Computed maximum atomic spin moment and density of states near the Fermi level for crystals that contain tellurium

I calculated the maximum atomic spin moment and density of states near the Fermi level of 14 crystals that contain tellurium with LDA (VWN) in FLEUR MaX-R8.1 and list the results in the table below. Before these calculations, I relaxed the crystal structures with a different method, PBE+D3(BJ). I list the mean atomic mass for reference. It follows from the chemical formula rather than from the calculations.

| crystal | structure | max. spin moment of an atom (μB) | mean atomic mass (u) | DOS within 0.2 eV of the Fermi level (states/eV per atom) |
|---|---|---|---|---|
| VSnTe4 | P2/m | 0.0 | 113.3 | 0.65 |
| ReMoTe4 | P-6m2 | 0.0 | 132.1 | 0.64 |
| ReWTe2Se2 | P-6m2 | 0.0 | 130.5 | 0.47 |
| Re2TeSe3 | P3m1 | 0.0 | 122.8 | 0.85 |
| VTe2 | CdI2 type | 0.0 | 102.0 | 0.90 |
| Re2TeS3 | P3m1 | 0.2 | 99.4 | 0.80 |
| VMoTe3S | P3m1 | 0.4 | 93.6 | 0.58 |
| NbVTeS3 | P3m1 | 0.5 | 61.3 | 0.73 |
| TiVTe4 | P2/m | 0.9 | 101.5 | 0.71 |
| TaVTe4 | P2/m | 0.9 | 123.7 | 0.67 |
| Ce2TeI2 | R-3m | 1.0 | 132.3 | 3.39 |
| HfVTe4 | P2/m | 1.2 | 123.3 | 0.58 |
| VPtTe4 | P2/m | 1.5 | 126.1 | 0.65 |
| Fe4Te3Se | P4mm | 1.9 | 85.6 | 0.87 |

Sorting the crystals by density of states near the Fermi level reveals no clear pattern in the maximum atomic spin moment.